This table holds calculated shear modulus, mean nearest-neighbour distance, transverse speed of sound and density of states near the Fermi level for 6 crystals with the rock-salt structure that contain germanium. The method was PBEsol, and the program GPAW 26.7.0.

| crystal | shear modulus (GPa) | mean nearest-neighbour distance (Å) | transverse speed of sound (km/s) | DOS within 0.2 eV of the Fermi level (states/eV per atom) |
|---|---|---|---|---|
| GeSb | 36.93 | 2.86 | 2.32 | 0.5 |
| ZrGe | 49.90 | 2.70 | 2.69 | 0.3 |
| HfGe | 50.82 | 2.69 | 2.18 | 0.3 |
| NbGe | 57.36 | 2.60 | 2.71 | 0.7 |
| TaGe | 65.47 | 2.60 | 2.34 | 0.6 |
| GeC | 119.66 | 2.17 | 4.18 | 0.4 |

As a tendency, the crystals whose mean nearest-neighbour distance is larger show a lower shear modulus. The highest shear modulus in the table is that of GeC, at 119.66 GPa, and the lowest is that of GeSb, at 36.93 GPa.